### Exercise: volume per atom and Fermi velocity of crystals that contain tantalum

Below are 7 crystals that contain tantalum. Their volume per atom and Fermi velocity were computed at the TPSS level with VASP. The calculations do not produce the mean atomic mass. That value is fixed by the composition of each crystal.

| crystal | structure | volume per atom (Å³) | mean Fermi velocity (×10⁵ m/s) | mean atomic mass (u) |
|---|---|---|---|---|
| TiTaCN | P4/mmm | 10.4 | 8.0 | 64 |
| TaC | rock salt | 11.2 | 9.6 | 96 |
| ZrTaC2 | P4/mmm | 12.0 | 7.6 | 74 |
| TaB | rock salt | 12.0 | 6.2 | 96 |
| TaN | zinc blende | 13.4 | 4.0 | 97 |
| TaRh2Ir | P4/mmm | 14.7 | 5.7 | 145 |
| TaGe | rock salt | 17.9 | 5.9 | 127 |

Compare any two crystals in the table. In most cases, the one with the higher Fermi velocity has the smaller volume per atom. An example against the trend is TaGe compared with TaN. With 5.9 ×10⁵ m/s against 4.0 ×10⁵ m/s, TaGe has the higher Fermi velocity. Its volume per atom, however, is larger: 17.9 Å³ against 13.4 Å³. Of all the crystals, TaC has the highest Fermi velocity, with 9.6 ×10⁵ m/s. At the other end stands TaN, with 4.0 ×10⁵ m/s.